Calculated maximum gap near the Fermi level and maximum atomic spin moment of point defects in crystals that contain silicon

This entry collects the maximum gap near the Fermi level and maximum atomic spin moment of 8 point defects in crystals that contain silicon. The values are results of HSE03 calculations performed with the unnamed plane-wave code. These calculations start from structures that had been relaxed with PBEsol.

```
crystal    crystal structure                                      defect  max. gap near the Fermi level (eV)  max. spin moment of an atom (μB)
YScSiO5                   C2  middle pair of F dopants, cell of 32 atoms                                 5.0                             0.365
Si2SnO6                   C2                  Al-doped, cell of 36 atoms                                 4.5                             0.224
SiGe3O8                   C2                  In-doped, cell of 48 atoms                                 4.4                             0.322
TiSiO4                    P2                  Cl-doped, cell of 36 atoms                                 3.8                             0.295
SiGeSn2O8               Cmm2                  Nb-doped, cell of 48 atoms                                 2.1                             0.454
Si3Ge3N8                  Cc  Ge vacancy (site 1 of 3), cell of 27 atoms                                 2.0                             0.458
TiSiC2                   R3m                  In-doped, cell of 28 atoms                                 1.7                             0.091
HfSiC2                    Cm                   B-doped, cell of 32 atoms                                 0.2                             0.230
```

Of the crystals in the table, YScSiO5 (middle pair of F dopants) has the largest maximum gap near the Fermi level, at 5.0 eV, and B-doped HfSiC2 the smallest, at 0.2 eV. Within this set of crystals, the maximum gap near the Fermi level shows no evident dependence on the maximum atomic spin moment. Averaged over the 5 crystals that contain oxygen, the maximum gap near the Fermi level amounts to 4.0 eV. For the others, the average is 1.3 eV.